Here are 16 crystals of space group P-3m1 together with their minimum optical phonon frequency, maximum zone-centre phonon frequency without LO shift and c-axis lattice thermal conductivity at 300 K. These values are calculated, not measured: the method is PET-MAD-S 1.6, and the program is UPET 0.3.1.

```
crystal     min. optical phonon at Γ (cm⁻¹)  max. phonon at Γ, no LO shift (cm⁻¹)  c-axis lattice thermal conductivity at 300 K (W/(m K))
CaZn2N2                               154.1                                 467.1                                                       9
Sc2InN3                               134.3                                 651.7                                                      12
Ba3ZrSn2O9                            102.7                                 776.7                                                       8
Ba3HfSn2O9                            101.0                                 782.4                                                       8
Ba3TiSn2O9                            100.8                                 746.1                                                       7
CaZn2P2                                93.3                                 294.8                                                       5
SrZn2P2                                92.0                                 298.8                                                       8
Lu2InN3                                88.6                                 582.6                                                      17
Sr3SeS2                                82.5                                 263.1                                                       6
Mg3Sb2                                 78.1                                 249.9                                                       1
BaCa2Sb2                               74.0                                 185.3                                                       3
CaZn2As2                               71.0                                 210.7                                                       3
Ba3SeS2                                62.6                                 232.6                                                       4
CaMg2Bi2                               57.5                                 230.2                                                       4
AlGaAg2O4                              38.7                                 741.4                                                      23
GaInAg2O4                              26.0                                 656.6                                                      11
```

If we sort by c-axis lattice thermal conductivity at 300 K, AlGaAg2O4 comes out on top with 23 W/(m K) and Mg3Sb2 ends up last with 1 W/(m K). Comparing the columns, crystals with a higher c-axis lattice thermal conductivity at 300 K mostly have a higher maximum zone-centre phonon frequency without LO shift as well. Compare Lu2InN3 and Ba3ZrSn2O9. Lu2InN3 has the higher c-axis lattice thermal conductivity at 300 K, 17 W/(m K) against 8 W/(m K). But its maximum zone-centre phonon frequency without LO shift, 582.6 cm⁻¹, is lower than the 776.7 cm⁻¹ of Ba3ZrSn2O9. The same kind of exception turns up again for CaZn2N2 and Ba3TiSn2O9. Here CaZn2N2 has the higher c-axis lattice thermal conductivity at 300 K, 9 W/(m K) against 7 W/(m K) for Ba3TiSn2O9, yet its maximum zone-centre phonon frequency without LO shift of 467.1 cm⁻¹ is lower than the 746.1 cm⁻¹ found for Ba3TiSn2O9.